Calculations with RPBE, carried out in SIESTA, provide the formation energy, density of states near the Fermi level and volume per atom of the 10 crystals that contain tantalum listed in the table below. Unlike the other columns, the mean atomic mass is not calculated but is determined by the formula alone.

```
crystal,formation energy (eV/atom),DOS within 0.2 eV of the Fermi level (states/eV per atom),volume per atom (Å³),mean atomic mass (u)
Zr2TiTaN4 (P4/mmm),-1.525,0.406,11.426,58.4
TaP (WC type),-0.913,0.150,16.139,106.0
TaVN (P4/nmm),-0.877,0.460,11.930,82.0
TaMoN2 (P6_3/mmc),-0.791,0.282,10.685,76.2
TaNbN (P4/nmm),-0.714,0.585,13.480,96.0
HfTaCo4Si4 (Cmmm),-0.571,0.507,13.316,70.8
ZrTa3Si4 (Pm),-0.509,0.532,16.144,93.3
Ta2SiGe3 (Amm2),-0.147,0.292,16.512,101.3
TaNbMo (I4mm),-0.124,0.957,17.581,123.3
Ta2WGe6 (C222),-0.011,0.319,16.629,109.1
```

The largest volume per atom in the table belongs to TaNbMo, at 17.581 Å³, while the smallest is that of TaMoN2, at 10.685 Å³. The volume per atom and the mean atomic mass tend to increase together: crystals with a larger volume per atom mostly show a higher mean atomic mass. Compared with TaMoN2, Zr2TiTaN4 has the larger volume per atom (11.426 Å³ against 10.685 Å³) and nevertheless the lower mean atomic mass (58.4 u against 76.2 u), contrary to the tendency. A mean volume per atom of 11.880 Å³ is found for the 4 crystals that contain nitrogen, compared with 16.053 Å³ for the rest of the table.